Below are 10 crystals with the cubic perovskite structure with their density, lattice parameter a and formation energy. All values were calculated with MACE-MPA-0 in MACE.

| crystal | density (g/cm³) | a (Å) | formation energy (eV/atom) |
|---|---|---|---|
| EuNbO3 | 7.148 | 4.082 | −2.878 |
| KTaO3 | 6.798 | 4.030 | −2.816 |
| LaTiO3 | 6.287 | 3.958 | −3.344 |
| YScO3 | 4.656 | 4.018 | −3.206 |
| RbTaO3 | 7.725 | 4.073 | −2.715 |
| CaPbO3 | 6.433 | 4.240 | −1.614 |
| CeGaO3 | 7.254 | 3.894 | −2.642 |
| LuYO3 | 7.021 | 4.194 | −3.058 |
| NdGaO3 | 7.435 | 3.882 | −2.679 |
| HfGeO3 | 7.190 | 4.103 | −2.296 |

There is no obvious link between the lattice parameter a and the formation energy here.